On the volume per atom, shear modulus and elastic constant C11 of crystals of three elements

This table holds calculated volume per atom, shear modulus and elastic constant C11 for 10 crystals of three elements, obtained with EAM in LAMMPS.

\begin{tabular}{lrrrr}
\hline
crystal & structure & volume per atom (Å³) & shear modulus (GPa) & C11 (GPa) \\
\hline
AlCoPt & half-Heusler & 15.5 & 17.0 & 197.53 \\
AlCu7Ag8 & P3m1 & 15.1 & 32.1 & 161.04 \\
Fe2Co3Au3 & P-4m2 & 13.4 & 44.8 & 193.08 \\
Fe2NiAg & P3m1 & 13.2 & 37.6 & 154.75 \\
Co3PdPt3 & R3 & 13.2 & 66.5 & 356.20 \\
FeCo3Pt2 & P3m1 & 12.5 & 53.4 & 268.32 \\
CoCu2Pt & P4mm & 12.1 & 50.8 & 223.70 \\
Co3Cu3Pt2 & P4mm & 11.9 & 52.0 & 206.23 \\
Co3Cu4Pt & P3m1 & 11.8 & 50.5 & 227.99 \\
Co3Ni3Pd & R3 & 11.7 & 60.9 & 276.95 \\
\hline
\end{tabular}

- Of all entries, the elastic constant C11 was highest for Co3PdPt3 (356.20 GPa) and lowest for Fe2NiAg (154.75 GPa).
- Crystals with a higher elastic constant C11 mostly had a higher shear modulus as well.
- A counterexample was AlCoPt compared with Fe2NiAg. Its elastic constant C11 of 197.53 GPa exceeded the 154.75 GPa of Fe2NiAg, but its shear modulus of 17.0 GPa was lower than the 37.6 GPa of Fe2NiAg.